**Computed elastic constant C44, bulk modulus and lattice parameter a of crystals with the rock-salt structure**

We calculated the elastic constant C44, bulk modulus and lattice parameter a of 6 crystals with the rock-salt structure with revPBE, using VASP, and collected the results in the table below.

\begin{tabular}{lrrr}
\hline
crystal & C44 (GPa) & bulk modulus (GPa) & a (Å) \\
\hline
ScN & 162.9 & 191 & 4.54 \\
ZrC & 149.7 & 216 & 4.73 \\
ZrN & 119.1 & 241 & 4.61 \\
TiC & 164.1 & 243 & 4.36 \\
TiN & 161.6 & 269 & 4.27 \\
VC & 187.2 & 297 & 4.18 \\
\hline
\end{tabular}

Across the table, the lattice parameter a mostly decreased where the elastic constant C44 increased. One deviation concerned ScN and TiN. Although ScN had the higher elastic constant C44, with 162.9 GPa against 161.6 GPa, its lattice parameter a (4.54 Å) was larger than that of TiN (4.27 Å).

A mean elastic constant C44 of 167.0 GPa was found for the 3 crystals that contain carbon, and one of 147.9 GPa for the rest. The elastic constant C44 ranged from 119.1 GPa for ZrN to 187.2 GPa for VC.